**Crystals that contain antimony: Debye temperature, volume per atom and Young's modulus**

Values of Debye temperature, volume per atom and Young's modulus for 9 crystals that contain antimony are given below. They were computed with CP2K using LDA.

| crystal | elastic Debye temperature (K) | volume per atom (Å³) | Young's modulus (GPa) |
|---|---|---|---|
| InSb (wurtzite) | 199.07 | 33.7 | 57 |
| Na3SbS4 (I-43m) | 231.71 | 21.4 | 31 |
| Al4SbAs3 (Pm-3m) | 258.66 | 19.0 | 58 |
| InNiSb (half-Heusler) | 260.21 | 19.3 | 99 |
| In6SbAsP4 (C222) | 264.34 | 26.7 | 77 |
| Al2In2SbAsP2 (Pmm2) | 314.42 | 24.9 | 89 |
| Al2In2SbP3 (Pm) | 322.83 | 24.3 | 87 |
| Ca6BiSbN2 (Fm-3m) | 406.65 | 21.9 | 127 |
| B2SbAs (P-4m2) | 566.67 | 15.3 | 253 |

The largest value of Debye temperature belongs to B2SbAs (566.67 K), the smallest to InSb (199.07 K). A higher Young's modulus mostly goes with a higher Debye temperature. InNiSb and Al2In2SbP3 do not follow this tendency. The Young's modulus of InNiSb is higher (99 GPa vs. 87 GPa), yet its Debye temperature is lower than that of Al2In2SbP3 (260.21 K vs. 322.83 K).

With LDA, calculated volumes are typically a little too small and densities a little too large.